Calculated with MACE-MPA-0 in MACE: density and mean nearest-neighbour distance for 14 crystals that contain nitrogen.

<table>
<tr><th>crystal</th><th>structure</th><th>density (g/cm³)</th><th>mean nearest-neighbour distance (Å)</th></tr>
<tr><td>TiNbVN3</td><td>Imm2</td><td>6.67</td><td>2.093</td></tr>
<tr><td>ZrHf3C2N2</td><td>Pm</td><td>11.63</td><td>2.281</td></tr>
<tr><td>Si3Ge3N8</td><td>P31c</td><td>4.24</td><td>1.774</td></tr>
<tr><td>Al3In2N5</td><td>R3m</td><td>5.00</td><td>1.961</td></tr>
<tr><td>Zn2Ni3Pd3N2</td><td>P4mm</td><td>8.74</td><td>2.086</td></tr>
<tr><td>AlGa3AsN3</td><td>Cm</td><td>5.28</td><td>2.019</td></tr>
<tr><td>YAlN2</td><td>Pmmn</td><td>5.07</td><td>2.131</td></tr>
<tr><td>YSc2Al2InN6</td><td>C2</td><td>5.28</td><td>2.130</td></tr>
<tr><td>Hf4N3</td><td>R3m</td><td>13.50</td><td>2.253</td></tr>
<tr><td>Si2GeN4</td><td>P2_1/m</td><td>3.90</td><td>1.755</td></tr>
<tr><td>AlGa7N8</td><td>P-4m2</td><td>5.63</td><td>1.953</td></tr>
<tr><td>Cs2LiIrC6N6</td><td>Fm-3m</td><td>3.26</td><td>1.627</td></tr>
<tr><td>TiSi2N4</td><td>I-42d</td><td>3.52</td><td>1.784</td></tr>
<tr><td>NaH2N</td><td>I-4</td><td>1.27</td><td>1.397</td></tr>
</table>

The density of Hf4N3, 13.50 g/cm³, is the highest in the table. That of NaH2N, 1.27 g/cm³, is the lowest. On the whole, density follows mean nearest-neighbour distance: the larger the mean nearest-neighbour distance, the higher the density, with exceptions. One exception: the mean nearest-neighbour distance of YAlN2 is larger than that of Zn2Ni3Pd3N2, 2.131 Å against 2.086 Å, yet its density, 5.07 g/cm³, is lower than 8.74 g/cm³.